### Crystals that contain hafnium and their band gaps

The table holds 15 crystals that contain hafnium. It lists their band gaps. GPAW 26.7.0 was used to compute these with PW91. Before these calculations, the structures had been relaxed with PBE. The column for mean atomic mass needs no calculation. It follows directly from the formula.

```
crystal,structure,band gap (eV),mean atomic mass (u)
ZrHfIn2Si2,P-3m1,0.000,92.6
MgHfO3,R3m,1.999,50.2
HfTiSi2,Pmn2_1,0.000,70.6
Ba2HfS4,I4/mmm,0.834,83.1
Hf3Pt2Si3,Cmcm,0.000,126.2
HfSiC2,P3m1,0.772,57.6
Hf5GeN8,Pm,1.258,76.9
Hf3Ge3N8,R3,1.103,61.8
ZrHfCo4Si4,C2/m,0.000,61.8
HfWO4,P4/mmm,0.000,71.1
ZrHfTi2O8,I-4m2,3.444,41.1
Hf3GeO8,Cmmm,2.373,61.3
Zr2HfTiO8,P-4m2,2.306,44.7
HfNbIn2Si2,P-3m1,0.000,92.9
Hf3N4,I-43d,1.037,84.5
```

The 5 crystals that contain oxygen have a mean band gap of 2.024 eV. The remaining crystals average 0.500 eV. The mean atomic mass mostly falls as the band gap grows. A few crystals may break this pattern.

Compare Hf3N4 with ZrHfCo4Si4. The band gap is larger for Hf3N4, at 1.037 eV against 0.000 eV. The mean atomic mass of Hf3N4, 84.5 u, is nevertheless higher than that of ZrHfCo4Si4, 61.8 u. Another exception follows from Hf5GeN8 and HfSiC2. For Hf5GeN8, the band gap is 1.258 eV. For HfSiC2, it is 0.772 eV. So Hf5GeN8 has the larger band gap. The mean atomic mass of Hf5GeN8, however, is higher: 76.9 u against 57.6 u.